Here are 9 crystals that contain oxygen. For each I give the elastic constant C33, mean nearest-neighbour distance and elastic constant C44 as I calculated them at the CHGNet 0.3.0 level with the chgnet package.

```json
[
  {"crystal": "Re2MoO9", "structure": "P4/mmm", "C33 (GPa)": 472.28, "mean nearest-neighbour distance (Å)": 1.8912, "C44 (GPa)": 47.7},
  {"crystal": "Al2O3", "structure": "R-3c", "C33 (GPa)": 393.75, "mean nearest-neighbour distance (Å)": 1.8756, "C44 (GPa)": 101.3},
  {"crystal": "CsGaRu2O6", "structure": "P4/mmm", "C33 (GPa)": 362.03, "mean nearest-neighbour distance (Å)": 1.9906, "C44 (GPa)": 34.1},
  {"crystal": "HfVO4", "structure": "R-3m", "C33 (GPa)": 335.54, "mean nearest-neighbour distance (Å)": 2.0774, "C44 (GPa)": 120.4},
  {"crystal": "LaPrV2O6", "structure": "P4/mmm", "C33 (GPa)": 214.14, "mean nearest-neighbour distance (Å)": 2.1354, "C44 (GPa)": 39.9},
  {"crystal": "Lu2O3", "structure": "P-3m1", "C33 (GPa)": 175.42, "mean nearest-neighbour distance (Å)": 2.2200, "C44 (GPa)": 66.2},
  {"crystal": "Ba2HfO4", "structure": "I4/mmm", "C33 (GPa)": 162.53, "mean nearest-neighbour distance (Å)": 2.2697, "C44 (GPa)": 37.4},
  {"crystal": "MgCd2HgO4", "structure": "R3m", "C33 (GPa)": 130.89, "mean nearest-neighbour distance (Å)": 2.1495, "C44 (GPa)": 16.6},
  {"crystal": "Hf2AgSbO6", "structure": "R3", "C33 (GPa)": 114.19, "mean nearest-neighbour distance (Å)": 2.0628, "C44 (GPa)": 25.4}
]
```

Of all the crystals here, Re2MoO9 has the highest elastic constant C33, 472.28 GPa, and Hf2AgSbO6 the lowest elastic constant C33, 114.19 GPa. Where the elastic constant C33 is higher, the mean nearest-neighbour distance is mostly smaller. Compare Lu2O3 with Hf2AgSbO6. The elastic constant C33 of Lu2O3 is 175.42 GPa, that of Hf2AgSbO6 114.19 GPa, but the mean nearest-neighbour distance of Lu2O3, 2.2200 Å, is larger than that of Hf2AgSbO6, 2.0628 Å.

One caveat: calculations of this sort cannot confirm that every crystal here can be made, and some are only known on paper.